This page collects the calculated surface energy, minimum direct gap and electron affinity of 14 films that contain aluminium, obtained with r2SCAN in VASP 6.6.1.

```
crystal            crystal structure    film  surface energy (J/m²)  minimum direct gap (eV)  electron affinity (eV)
Al3Sb2As(010)                   Imm2   6.4 Å                  0.717                     0.54                    4.96
Al2InBi2As(010)                   Cm   6.7 Å                  0.492                     0.71                    4.47
Al2InSbAs2(100)                 Imm2   6.3 Å                  0.688                     0.73                    4.78
AlIn2Sb3(100)                  I-4m2   9.1 Å                  0.501                     1.08                    3.87
Al2GaSb2As(100)                 Imm2   8.6 Å                  0.628                     1.36                    4.02
Al4Sb3As(11-20)                  R3m   8.5 Å                  0.631                     1.47                    4.10
Al2InSb2As(010)                   Cm   4.4 Å                  0.493                     1.73                    3.65
Al2GaInSb2P2(010)                 Cm   4.1 Å                  0.421                     1.95                    3.62
Sc2AlN3(001)                    C2/m   5.9 Å                  2.128                     2.00                    1.44
AlGa5N6(10-10)                  P31m  14.3 Å                  1.981                     2.48                    3.63
AlB2N3(010)                       Cc  12.1 Å                  2.379                     3.08                    2.46
TaAlO4(001)                     P2/c   9.8 Å                  1.724                     3.46                    3.60
ScAlO3(11-20)                    R3c  10.1 Å                  1.710                     4.43                    2.49
YAlO3(11-20)                    R-3c   8.0 Å                  1.522                     4.63                    2.09
```

Crystals with a larger minimum direct gap mostly have a smaller electron affinity. Not all crystals follow this. TaAlO4(001) has a larger minimum direct gap than Sc2AlN3(001) (3.46 eV against 2.00 eV) but a larger electron affinity (3.60 eV against 1.44 eV). Al4Sb3As(11-20) and AlIn2Sb3(100) are another exception: Al4Sb3As(11-20) has the larger minimum direct gap (1.47 eV against 1.08 eV), but its electron affinity is larger (4.10 eV against 3.87 eV). The electron affinity averages 4.33 eV among the 6 crystals that contain arsenic and 2.90 eV among the rest.